Using UPET at the PET-MAD-S 1.6 level, we obtain the lattice parameter a, bulk modulus and shear modulus for 17 crystals of space group P-43m that contain tin. The table below summarizes them.

```
crystal,a (Å),bulk modulus (GPa),shear modulus (GPa)
Cs4SnS4,7.02,14.92,9
K4SnS4,6.49,19.71,11
SiSn7,6.44,42.39,20
SiGe4Sn3,5.99,54.77,29
Ge3Sn4C,5.86,64.54,31
Si5Sn3,5.87,64.73,36
Mg4Cu3AuSn4,6.25,68.59,40
Si3Ge4Sn,5.69,70.16,38
Mg4CuAu3Sn4,6.38,70.17,35
Si7Sn,5.59,78.74,47
Cu4SnP4,5.47,87.88,19
Sn5C3,5.45,88.52,41
GeSn4C3,5.32,100.40,52
Mg4SnN4,4.89,116.27,90
Ti4PdPt3Sn4,6.19,132.37,56
SiSn3C4,4.87,159.63,104
Si3SnC4,4.54,191.10,157
```

A higher bulk modulus tends to go with a smaller lattice parameter a in this table. One exception concerns Ti4PdPt3Sn4 and Si7Sn: Ti4PdPt3Sn4 has the higher bulk modulus, 132.37 GPa compared with 78.74 GPa, but its lattice parameter a, 6.19 Å, is larger than the 5.59 Å of Si7Sn. Cs4SnS4 shows the largest lattice parameter a in the table (7.02 Å), while Si3SnC4 shows the smallest (4.54 Å). If we separate the 5 crystals that contain carbon from the rest, their mean lattice parameter a is 5.21 Å, against 6.02 Å for the remainder.